Crystals of space group P2_1/m: density and effective hole mass

Calculated values of density and effective hole mass are reported here for 8 crystals of space group P2_1/m. All calculations used rev-vdW-DF2 as implemented in VASP.

```json
[
  {"crystal": "GeBiSbTe4", "density (g/cm³)": 6.801, "hole mass (mₑ)": 0.07},
  {"crystal": "Ge2TeSe", "density (g/cm³)": 5.660, "hole mass (mₑ)": 0.30},
  {"crystal": "Ge2SeS", "density (g/cm³)": 4.796, "hole mass (mₑ)": 0.47},
  {"crystal": "Tl4O3", "density (g/cm³)": 10.296, "hole mass (mₑ)": 0.65},
  {"crystal": "HfS3", "density (g/cm³)": 5.637, "hole mass (mₑ)": 0.66},
  {"crystal": "Mo2SeS3", "density (g/cm³)": 5.475, "hole mass (mₑ)": 0.86},
  {"crystal": "WMoTe3Se", "density (g/cm³)": 8.440, "hole mass (mₑ)": 1.72},
  {"crystal": "CrWO6", "density (g/cm³)": 5.644, "hole mass (mₑ)": 1.72}
]
```

The density ranges from 4.796 g/cm³ for Ge2SeS to 10.296 g/cm³ for Tl4O3. Sorting the entries by effective hole mass does not produce any clear trend in density. Separating the 3 crystals that contain sulfur from the others gives mean densities of 5.303 g/cm³ and 7.368 g/cm³, respectively. Similar effective hole mass does not imply similar density: Tl4O3 (0.65 mₑ, 10.296 g/cm³) and HfS3 (0.66 mₑ, 5.637 g/cm³) are an example.